The volume per atom, bulk modulus and shear modulus in the following table are calculated values. They were obtained with PBEsol in VASP for 8 crystals that contain gold.

| crystal | structure | volume per atom (Å³) | bulk modulus (GPa) | shear modulus (GPa) |
|---|---|---|---|---|
| AuAsS | Pnma | 22.35 | 69.42 | 11 |
| Ga2FeAu | P4/mmm | 13.98 | 149.50 | 17 |
| InCd2AuSe4 | I-42m | 27.69 | 55.85 | 13 |
| Mg4AgAu3Sb4 | P-43m | 22.43 | 75.96 | 25 |
| Cu6AuPd | Fm-3m | 12.51 | 174.23 | 65 |
| Mg4AuRh3 | Im-3m | 15.11 | 122.29 | 58 |
| In3Au | Pmm2 | 22.47 | 59.07 | 6 |
| Y2Ti4AgAuO12 | Pm | 11.52 | 78.99 | 27 |

The largest volume per atom in the table belongs to InCd2AuSe4 and the smallest volume per atom to Y2Ti4AgAuO12. In most cases, the crystals whose volume per atom is larger are those whose bulk modulus is lower. One exception is Ga2FeAu, whose volume per atom of 13.98 Å³ is larger than the 11.52 Å³ of Y2Ti4AgAuO12, whilst its bulk modulus, 149.50 GPa, is higher than 78.99 GPa.